For 9 crystals of the NiAs type, the volume per atom and bulk modulus were computed with CP2K using PBE+D3(BJ). The values are collected in the table below.

| crystal | volume per atom (Å³) | bulk modulus (GPa) |
|---|---|---|
| AlN | 8.4 | 248.23 |
| InN | 13.3 | 155.16 |
| AlP | 15.6 | 111.57 |
| AlAs | 17.9 | 90.65 |
| ZnSe | 18.9 | 78.98 |
| CdS | 20.6 | 75.65 |
| InP | 20.9 | 80.17 |
| CdSe | 23.1 | 68.35 |
| InSn | 29.1 | 43.33 |

Of the crystals listed, InSn has the largest volume per atom, at 29.1 Å³, and AlN the smallest, at 8.4 Å³. Broadly speaking, bulk modulus and volume per atom move in opposite directions: the crystals whose bulk modulus is higher mostly show a smaller volume per atom. Counter to this trend, the bulk modulus of InP (80.17 GPa) is higher than that of ZnSe (78.98 GPa), and yet the volume per atom of InP (20.9 Å³) is larger than that of ZnSe (18.9 Å³). Averaged over the 3 crystals that contain aluminium, the volume per atom is 14.0 Å³, whereas the others average 21.0 Å³.